Density, minimum direct gap and mean nearest-neighbour distance of crystals that contain magnesium

Below you will find 11 crystals that contain magnesium, together with their density, minimum direct gap and mean nearest-neighbour distance. These numbers were calculated using VASP and TPSS. Only the mean atomic mass column was not calculated in this way: it is taken from the formula.

| crystal | density (g/cm³) | mean atomic mass (u) | minimum direct gap (eV) | mean nearest-neighbour distance (Å) |
|---|---|---|---|---|
| Mg2TiO4 (spinel) | 3.56 | 22.92 | 4.505 | 1.92 |
| MgZn3O4 (I-42m) | 4.89 | 35.56 | 1.345 | 1.98 |
| MgBe2N2 (P-3m1) | 3.03 | 14.07 | 4.958 | 1.86 |
| Mg2SnO4 (spinel) | 4.77 | 33.05 | 1.991 | 2.02 |
| Mg2TeS (P4/mmm) | 3.86 | 52.07 | 1.481 | 2.80 |
| Mg5ZnO6 (Cmmm) | 4.10 | 23.57 | 3.846 | 2.11 |
| MgSiAs2 (Pna2_1) | 3.51 | 50.56 | 1.707 | 2.42 |
| MgO (rock salt) | 3.54 | 20.15 | 4.702 | 2.11 |
| MgO (P6_3mc) | 2.77 | 20.15 | 3.574 | 1.98 |
| Mg2GeO4 (spinel) | 4.32 | 26.46 | 3.347 | 1.87 |
| Na2Mg2SbP (P4mm) | 2.77 | 41.22 | 0.963 | 2.83 |

In most cases, a crystal whose mean atomic mass is higher has a smaller minimum direct gap. Compared with Na2Mg2SbP, Mg2TeS has the higher mean atomic mass (52.07 u against 41.22 u), yet its minimum direct gap of 1.481 eV is larger than the 0.963 eV of Na2Mg2SbP. MgSiAs2 and MgZn3O4 form another exception: MgSiAs2 has the higher mean atomic mass (50.56 u against 35.56 u), yet its minimum direct gap of 1.707 eV is larger than that of MgZn3O4, which is 1.345 eV. The minimum direct gap ranges from 0.963 eV for Na2Mg2SbP up to 4.958 eV for MgBe2N2.